# Calculated elastic constant C11, density, elastic constant C12 and elastic constant C44 of crystals that contain gallium

We calculated the elastic constant C11, density, elastic constant C12 and elastic constant C44 of 16 crystals that contain gallium with PBEsol in the unnamed code. The table collects the results.

| crystal | structure | C11 (GPa) | density (g/cm³) | C12 (GPa) | C44 (GPa) |
|---|---|---|---|---|---|
| MgGaInSe4 | R3m | 76 | 4.93 | 36.9 | 12.11 |
| GaInAg2Se4 | I-4 | 72 | 5.77 | 51.0 | 21.74 |
| GaIn5SbP5 | P3m1 | 103 | 4.92 | 43.6 | 23.44 |
| AlGa2In3As6 | P31m | 104 | 5.23 | 42.8 | 25.92 |
| GaIn6P7 | R3m | 119 | 4.70 | 45.1 | 29.79 |
| AlGaInP3 | P6_3mc | 136 | 3.84 | 53.1 | 33.03 |
| AlGa5As5P | P3m1 | 136 | 4.86 | 47.0 | 34.92 |
| GaBSb2 | P3m1 | 115 | 5.91 | 46.8 | 35.52 |
| GaInS3 | P6_3/mmc | 111 | 4.46 | 81.7 | 37.12 |
| BaGaBO3F2 | P-62c | 161 | 5.15 | 77.3 | 38.00 |
| AlGa3P2N2 | P3m1 | 171 | 4.37 | 81.6 | 49.90 |
| HfZn2Ga | P4/mmm | 205 | 10.01 | 86.0 | 82.07 |
| Sc2GaIn2N5 | R3m | 373 | 6.71 | 133.5 | 90.55 |
| GaNi7P2 | I4/mmm | 311 | 7.96 | 149.8 | 101.24 |
| Cr2Ga | I4/mmm | 356 | 7.95 | 149.4 | 101.33 |
| YSc2GaN4 | I4/mmm | 332 | 5.41 | 88.9 | 128.16 |

The crystals with a higher elastic constant C11 mostly also have a higher elastic constant C44. AlGaInP3 runs against this tendency: its elastic constant C11 is higher than that of GaInS3 (136 GPa vs. 111 GPa), but its elastic constant C44 is lower (33.03 GPa vs. 37.12 GPa). The same holds for Sc2GaIn2N5 and YSc2GaN4: although the elastic constant C11 of Sc2GaIn2N5 (373 GPa) is higher than that of YSc2GaN4 (332 GPa), the elastic constant C44 of Sc2GaIn2N5 (90.55 GPa) is lower than that of YSc2GaN4 (128.16 GPa). The mean elastic constant C44 is 89.54 GPa for the 3 crystals that contain nitrogen and 44.33 GPa for the others.